We calculated the ionisation energy and minimum direct gap for 10 films that contain germanium with HSE06@PBE in GPAW. The results are given in the table. We took the crystal structures as previously relaxed with PBEsol.

```
crystal,crystal structure,film,ionisation energy (eV),minimum direct gap (eV)
SiGeO4(010),P2_1/c,6.5 Å,9.877,4.9
Zn2GeO4(110),I-42d,10.1 Å,9.292,3.5
Al2SiGeO7(010),Cm,11.8 Å,8.498,4.9
SiGeN2O(001),P2_1,9.6 Å,7.438,4.4
Y2HfGeO7(010),Cm,13.9 Å,6.942,5.4
Ag2GeS3(100),Cmc2_1,17.5 Å,6.321,1.9
CdGeP2(110),I-42d,4.0 Å,6.048,1.9
Ge2SnTe2Se(010),Cm,6.3 Å,4.791,1.1
GeSe(11-20),R3m,21.5 Å,4.757,0.7
Si2Ge3Sn(100),I-4m2,"8.1 Å, H-capped",4.695,1.5
```

Crystals with a larger minimum direct gap mostly had a higher ionisation energy as well, though the tendency was not strict. One exception was Y2HfGeO7(010). Its minimum direct gap of 5.4 eV was larger than the 3.5 eV of Zn2GeO4(110), but its ionisation energy of 6.942 eV was lower than the 9.292 eV of Zn2GeO4(110). Reading down the column, we found the largest minimum direct gap for Y2HfGeO7(010) (5.4 eV) and the smallest minimum direct gap for GeSe(11-20) (0.7 eV). Averaged over the 5 crystals that contain oxygen, the minimum direct gap was 4.6 eV. The remaining crystals averaged 1.4 eV.